Table of Young's modulus, longitudinal speed of sound and Poisson's ratio for crystals of space group P4/nmm

The table lists the Young's modulus, longitudinal speed of sound and Poisson's ratio of 10 crystals of space group P4/nmm, calculated with MACE-MPA-0 in MACE.

```
crystal    Young's modulus (GPa)  longitudinal speed of sound (km/s)  Poisson's ratio
ZrNbC2                       447                                8.67           0.2428
TaNbC2                       499                                7.52           0.2659
NbVC                         373                                8.20           0.2748
TiCrN2                       249                                7.49           0.2915
CoCu                         171                                5.11           0.2993
ThCo2As2                     162                                4.80           0.3216
TiVAs                        133                                5.58           0.3254
NiPd                         185                                5.14           0.3280
Ta4Co2WMo                    235                                4.94           0.3407
VNiPt                         60                                4.00           0.4337
```

Crystals with a higher longitudinal speed of sound mostly have a higher Young's modulus. TiVAs runs against this: its longitudinal speed of sound is higher than that of Ta4Co2WMo (5.58 km/s against 4.94 km/s), but its Young's modulus is lower (133 GPa against 235 GPa). TaNbC2 has the highest Young's modulus in the table (499 GPa), and VNiPt has the lowest (60 GPa).